**A comparison of minimum direct gaps in crystals that contain tantalum**

In the following table, 7 crystals that contain tantalum are compared by their minimum direct gaps. These values come from calculations with rSCAN in GPAW. For the relaxation of the crystal structures, LDA was used, a different method from the one behind these values. The mean atomic mass does not come from the calculations, since it is fixed by the chemical formula.

```
crystal  structure  mean atomic mass (u)  minimum direct gap (eV)
LuTaO4       P-4m2                  70.0                    3.073
YTaO4        P-4m2                  55.6                    3.355
TaSbO5          Pm                  54.7                    2.921
TaGaO4      P3_121                  52.4                    5.396
TaNbO5          Pm                  50.6                    2.967
ScTaO4       P-4m2                  48.3                    3.487
TaVO5           Pm                  44.6                    1.565
```

Knowing the minimum direct gap of a crystal here does not say much about its mean atomic mass. Of the crystals in the table, TaGaO4 has the largest minimum direct gap, at 5.396 eV, and TaVO5 has the smallest minimum direct gap, at 1.565 eV.